**Films that contain iron: work function, net spin moment per atom and density of states near the Fermi level**

The table below lists the work function, net spin moment per atom and density of states near the Fermi level of 10 films that contain iron, all calculated with PW91 in GPAW 26.7.0. All calculations start from crystal structures that were first relaxed with PBEsol.

| crystal | crystal structure | film | work function (eV) | net moment per atom (μB) | DOS within 0.2 eV of the Fermi level (states/eV per atom) |
|---|---|---|---|---|---|
| Fe3Sn(0001) | – | 8 Å, Sn at the surface | 4.575 | 1.7 | 0.70 |
| Fe6GeSn(0001) | – | 8 Å, Ge at the surface | 4.590 | 1.7 | 0.71 |
| FeCoB(110) | Fmmm | 7.1 Å | 4.506 | 1.0 | 0.74 |
| TiFeSb(110) | – | 8 Å, Ti at the surface | 4.066 | 0.3 | 0.79 |
| MnFePdSi(110) | F-43m | 4.1 Å | 4.539 | 1.3 | 0.82 |
| FeCoB2(010) | Pmc2_1 | 3.9 Å | 4.540 | 0.8 | 0.91 |
| Al3Fe2(110) | – | 7 Å, Fe at the surface | 4.797 | 0.4 | 0.93 |
| AlFe(110) | CsCl type | 10.1 Å | 4.605 | 0.6 | 0.98 |
| FeCo(010) | Cmmm | 8.0 Å | 4.077 | 2.2 | 1.06 |
| FeIrRu(0001) | – | 13 Å, Fe at the surface | 4.634 | 0.9 | 1.21 |

Within this table, the net spin moment per atom and the density of states near the Fermi level show no clear relation to each other. Of all entries, FeCo(010) shows the largest net spin moment per atom and TiFeSb(110) the smallest.